UPET calculations with PET-OMAD-S provided the shear modulus, Poisson's ratio and bulk modulus of the 9 crystals that contain germanium in the table. Values of the mean atomic mass were not calculated but follow from the composition stated in the formula.

| crystal | structure | shear modulus (GPa) | Poisson's ratio | mean atomic mass (u) | bulk modulus (GPa) |
|---|---|---|---|---|---|
| Si3Ge3N8 | P3 | 106.8 | 0.270 | 29.6 | 196.8 |
| NiGe2 | fluorite | 31.1 | 0.368 | 68.0 | 108.0 |
| SiGeSe2S2 | C2 | 13.1 | 0.244 | 53.8 | 21.2 |
| ZrTiSiGe | Pm | 81.1 | 0.246 | 60.0 | 132.8 |
| HfTiGe2 | R-3m | 52.5 | 0.302 | 92.9 | 115.1 |
| Ru2SiGe | P3m1 | 97.8 | 0.317 | 75.7 | 234.7 |
| Si3Ge4Pb | Pmm2 | 32.5 | 0.284 | 72.7 | 64.3 |
| MgGeO3 | R-3 | 95.0 | 0.269 | 29.0 | 173.8 |
| SiGe | rock salt | 39.0 | 0.308 | 50.4 | 88.7 |

A higher bulk modulus tends to accompany a higher shear modulus, though not in every case. NiGe2 departs from this tendency: its bulk modulus is higher than that of Si3Ge4Pb (108.0 GPa against 64.3 GPa), yet its shear modulus is lower (31.1 GPa against 32.5 GPa). The highest and lowest values of the bulk modulus are those of Ru2SiGe (234.7 GPa) and SiGeSe2S2 (21.2 GPa).